Summary of minimum direct gap and electron affinity for films with (100) faces

The table lists the minimum direct gap and electron affinity of 8 films with (100) faces, calculated with PBE+D3 in VASP. Prior to these calculations, the structures had been relaxed with r2SCAN.

```
crystal,crystal structure,film,minimum direct gap (eV),electron affinity (eV)
KAg2AsO4(100),I-42m,14.7 Å,0.5,4.72
Al4GaSb5(100),Imm2,8.7 Å,0.8,4.03
Al2GaSbAs2(100),I-4m2,8.4 Å,1.0,4.04
MgCdHg3S5(100),Imm2,8.3 Å,1.2,4.60
AlIn2SbAs2(100),Imm2,4.4 Å,1.4,3.73
ZnCd2Se2S(100),I-4m2,10.5 Å,1.4,4.24
GaB2As3(100),Imm2,3.6 Å,1.5,3.89
KAgSb2S4(100),C2,13.6 Å,1.5,3.36
```

The largest electron affinity in the table is found for KAg2AsO4(100) (4.72 eV), the smallest for KAgSb2S4(100) (3.36 eV). A larger electron affinity mostly goes with a smaller minimum direct gap. One departure from this is found for MgCdHg3S5(100) compared with Al4GaSb5(100). The electron affinity is larger for MgCdHg3S5(100) (4.60 eV against 4.03 eV), but the minimum direct gap is larger (1.2 eV against 0.8 eV). The 4 crystals that contain antimony have a mean electron affinity of 3.79 eV, the others one of 4.36 eV.